### Calculated volume per atom and minimum direct gap for crystals that contain iodine

The table lists the volume per atom and minimum direct gap of 10 crystals that contain iodine, all calculated with PBE+D3(BJ) in VASP.

| crystal | structure | volume per atom (Å³) | minimum direct gap (eV) |
|---|---|---|---|
| YBiI6 | R3 | 41.76 | 2.875 |
| K3HI2 | P4/mmm | 41.61 | 3.596 |
| HfI2F2 | Cmmm | 30.92 | 1.613 |
| CuAgI2 | P2_1/m | 27.64 | 1.147 |
| AuI | P4_2/ncm | 31.40 | 1.658 |
| CuI | P4/nmm | 25.15 | 1.539 |
| MgHgI4 | P2_1/m | 39.74 | 1.601 |
| LiIO4 | I4_1/a | 12.35 | 1.674 |
| YI3 | C2/m | 41.67 | 2.488 |
| BiI3 | P-3 | 45.25 | 2.464 |

On the whole, the crystals with a larger minimum direct gap are also the ones with a larger volume per atom. K3HI2 breaks this: its minimum direct gap is larger than that of BiI3, 3.596 eV against 2.464 eV, yet its volume per atom is smaller, 41.61 Å³ against 45.25 Å³. Looking at minimum direct gap, the range runs from 1.147 eV for CuAgI2 up to 3.596 eV for K3HI2. With minimum direct gap values of 1.658 eV and 1.674 eV, AuI and LiIO4 are close. Their volumes per atom, 31.40 Å³ and 12.35 Å³, are far apart.